Calculations with PBE in VASP 6.6.1 were carried out for 9 crystals that contain aluminium. The table lists the resulting elastic constant C13, maximum zone-centre phonon frequency without LO shift and band gap.

| crystal | structure | C13 (GPa) | max. phonon at Γ, no LO shift (cm⁻¹) | band gap (eV) |
|---|---|---|---|---|
| NbAl | P4/mmm | 105.0 | 303.31 | 0.00 |
| ScAlN2 | R3m | 90.7 | 673.49 | 2.99 |
| AlInO3 | R-3c | 83.6 | 679.97 | 1.97 |
| Ti2Al3 | R-3m | 52.9 | 340.69 | 0.00 |
| Al2Ga2SbAs3 | R3m | 28.2 | 357.29 | 0.00 |
| TiAlN2 | P-4m2 | 145.8 | 644.06 | 0.00 |
| MnAl | P4/mmm | 102.0 | 328.23 | 0.00 |
| TiAlCo2 | P4/mmm | 131.1 | 377.78 | 0.00 |
| AlGa2P3 | I-4m2 | 55.1 | 434.73 | 1.68 |

The highest elastic constant C13 in the table belonged to TiAlN2, at 145.8 GPa, and the lowest to Al2Ga2SbAs3, at 28.2 GPa. No clear relation between the band gap and the elastic constant C13 was found in this table. The 3 crystals that contain titanium had a mean elastic constant C13 of 109.9 GPa, the others one of 77.4 GPa.

Band gaps from PBE tended to fall short of measured gaps.